# Crystals of space group R-3m that contain tellurium, calculated mean nearest-neighbour distance and density

Calculations with optB88-vdW in VASP gave the mean nearest-neighbour distance and density shown here. The set covers 9 crystals of space group R-3m that contain tellurium. The mean atomic mass is not a calculated result. It follows from the formula.

| crystal | mean nearest-neighbour distance (Å) | mean atomic mass (u) | density (g/cm³) |
|---|---|---|---|
| AlSiTe | 2.5170 | 60.89 | 3.66 |
| BTe | 1.9990 | 69.20 | 5.44 |
| Sb2TeSe2 | 2.9201 | 105.81 | 5.96 |
| Sn2TeSe | 3.0825 | 111.00 | 6.09 |
| GeSb2Te4 | 3.0296 | 118.08 | 6.13 |
| Sb2Te3 | 3.0772 | 125.26 | 6.20 |
| GeBi2Te4 | 3.0700 | 143.00 | 7.11 |
| Pb2TeS | 3.0842 | 143.51 | 7.74 |
| Pb2TeSe | 3.1507 | 155.24 | 7.98 |

Of all entries, Pb2TeSe shows the largest mean nearest-neighbour distance, 3.1507 Å. At the other end is BTe, with 1.9990 Å. A higher density usually goes with a larger mean nearest-neighbour distance in this table. Not all pairs follow the trend. GeBi2Te4 has a higher density than Sn2TeSe (7.11 g/cm³ vs. 6.09 g/cm³). Its mean nearest-neighbour distance is smaller, though: 3.0700 Å vs. 3.0825 Å.